The table below covers 9 films with (11-20) faces. For each one it gives the electron affinity, ionisation energy and minimum direct gap as I computed them with HSE06@PBE in GPAW. Before these calculations, the geometries had already been relaxed with PBE.

| crystal | crystal structure | film | electron affinity (eV) | ionisation energy (eV) | minimum direct gap (eV) |
|---|---|---|---|---|---|
| MgZnSeS(11-20) | P3m1 | 8.1 Å | 3.32 | 6.88 | 3.558 |
| Cd2SeS(11-20) | R3m | 6.4 Å | 4.01 | 6.38 | 2.375 |
| MgO(11-20) | P6_3/mmc | 5.3 Å | 2.14 | 6.64 | 4.491 |
| GaAs(11-20) | wurtzite | 12.2 Å | 3.80 | 5.36 | 1.552 |
| MgZnO2(11-20) | R3m | 8.2 Å | 3.41 | 6.99 | 3.690 |
| BN(11-20) | wurtzite | 11.5 Å | 2.13 | 7.58 | 5.776 |
| GaAlAs2(11-20) | R3m | 10.2 Å | 4.06 | 5.49 | 1.657 |
| MgZnCdO3(11-20) | P3m1 | 8.4 Å | 4.23 | 6.79 | 2.617 |
| AlSb(11-20) | wurtzite | 4.4 Å | 3.52 | 5.67 | 2.163 |

Of all the entries, BN(11-20) comes out with the largest minimum direct gap (5.776 eV), while the smallest minimum direct gap belongs to GaAs(11-20) (1.552 eV). As a rough trend, the entries with a higher ionisation energy also have a larger minimum direct gap. I'd point to MgZnSeS(11-20) and MgO(11-20) as one exception. The ionisation energy is 6.88 eV for MgZnSeS(11-20) and 6.64 eV for MgO(11-20), while the minimum direct gap is 3.558 eV for MgZnSeS(11-20) and 4.491 eV for MgO(11-20), so the minimum direct gap of MgZnSeS(11-20) is smaller despite its higher ionisation energy.